# Tabulated minimum direct gaps of crystals of four elements

Listed below are 14 crystals of four elements together with their minimum direct gaps. These values were obtained from LDA calculations in SIESTA 5.4.2. The crystal structures used here had previously been relaxed with PBE. The mean atomic mass is included for reference. It is determined by the formula, not by the calculations.

| crystal | structure | mean atomic mass (u) | minimum direct gap (eV) |
|---|---|---|---|
| SrYGaO4 | I4mm | 44.32 | 3.902 |
| SrZr2PbO6 | P4mm | 57.33 | 3.235 |
| Cs2Cd2Br3Cl3 | P-6m2 | 83.67 | 2.933 |
| MgZnGa4O8 | F-43m | 35.47 | 2.704 |
| Na2TaNbO6 | R3 | 41.58 | 2.541 |
| ZrHfPb2O6 | P4/mmm | 78.01 | 2.249 |
| Li3PSe2S2 | P-42_1m | 34.23 | 2.185 |
| SrAg4PbO4 | C2 | 79.03 | 1.929 |
| Al2GaInN4 | Cm | 36.82 | 1.923 |
| YSc2AlN4 | Cm | 32.73 | 1.227 |
| ZrSi2GeO8 | P2/m | 29.00 | 1.216 |
| SiGeSn2O8 | Pmmm | 38.84 | 0.647 |
| In4Te2SeS | Cm | 103.19 | 0.554 |
| Na2LiGaAs2 | Cmce | 45.41 | 0.514 |

The largest minimum direct gap in the table belongs to SrYGaO4 (3.902 eV). The smallest belongs to Na2LiGaAs2 (0.514 eV). Within this set of crystals, the mean atomic mass shows no evident dependence on the minimum direct gap. A close match in minimum direct gap does not imply a close match in mean atomic mass. The minimum direct gap of SrAg4PbO4 is 1.929 eV and that of Al2GaInN4 is 1.923 eV, while the corresponding mean atomic masses are 79.03 u and 36.82 u.